This table gives effective electron masses for 8 crystals that contain platinum. Calculations done in GPAW at the PBE level. Structures were relaxed beforehand with a different method, PBE+D3(BJ). Not computed: mean atomic mass. It is fixed by the formula.

```
crystal  structure  mean atomic mass (u)  electron mass (mₑ)
ZrPtS4        P2/m                 69.09               0.446
PtSnS4        P2/m                 73.67               0.479
PtSnS4       P-3m1                 73.67               0.409
HfPtS4        P2/m                 83.64               0.439
CdPtBr6       R-3m                 98.36               0.267
ZrPtS4        P3m1                 69.09               0.590
PtSnS4        C2/m                 73.67               0.410
PtSnS4        P3m1                 73.67               0.547
```

Effective electron mass and mean atomic mass tend to move in opposite directions here. There are exceptions. HfPtS4 and PtSnS4 (P-3m1) go against this. Effective electron mass: 0.439 mₑ for HfPtS4, 0.409 mₑ for PtSnS4 (P-3m1). Mean atomic mass: 83.64 u for HfPtS4, 73.67 u for PtSnS4 (P-3m1). So HfPtS4 has the larger effective electron mass but the higher mean atomic mass. ZrPtS4 (P2/m) and HfPtS4 barely differ in effective electron mass (0.446 mₑ, 0.439 mₑ). In mean atomic mass they are well apart (69.09 u, 83.64 u).